**Point defects in crystals that contain nitrogen: change in volume per atom and distance to the site's neighbours**

This table lists 18 point defects in crystals that contain nitrogen with their change in volume per atom and distance to the site's neighbours. All values were calculated with MACE-MPA-0 in MACE.

```
crystal     crystal structure                                            defect  change in volume (%)  mean distance to neighbours (Å)
TaN                   WC type  25% Hf, −2.4% biaxial strain in the (0001) plane                  0.89                            2.217
Y2Sc3N5                  R-3m                                           2.86% O                 -0.22                            2.364
ZrHfN2                 P4/nmm                                            25% Sn                  9.47                            2.816
NbN                   WC type                        Ni-doped, cell of 36 atoms                 -0.63                            2.295
Zr5C3N2                  R-3m                        Ti-doped, cell of 30 atoms                 -1.19                            2.270
Si2Ge3SnN8                 Pm                                           6.25% C                  0.80                            1.920
Al4GaN5                  Imm2                                             10% C                  0.70                            1.945
Sc3Al2InN6               P3m1                        Fe-doped, cell of 36 atoms                 -1.16                            1.983
NaLiAsPN4                 I-4                         C-doped, cell of 32 atoms                  1.94                            1.798
HfN                 NiAs type  5.56% Zr, −3% biaxial strain in the (0001) plane                  0.12                            2.268
ZrHfTiN3                 Imm2                                           6.67% C                  0.24                            2.219
Ti3CrN4                P4/mmm                         C-doped, cell of 32 atoms                  0.09                            2.078
Si3N4                  P6_3/m                        Al-doped, cell of 28 atoms                  1.23                            1.834
AlGa2N3                  Imm2                                            10% Sn                  2.72                            2.085
YAlInN3                  P3m1                         O-doped, cell of 24 atoms                  0.47                            2.345
Sc2InN3                  C2/m                                           16.7% C                  1.78                            2.332
Hf3CN2                  P-3m1                         B-doped, cell of 24 atoms                  1.35                            2.305
SiN2                     Pa-3                        Al-doped, cell of 24 atoms                  0.82                            1.963
```

No clear connection between change in volume per atom and distance to the site's neighbours can be seen in these data. Of all entries, ZrHfN2 with 25% Sn has the largest distance to the site's neighbours (2.816 Å) and C-doped NaLiAsPN4 the smallest (1.798 Å). Averaged over the 3 crystals that contain zirconium, the distance to the site's neighbours is 2.435 Å, against 2.115 Å for the rest.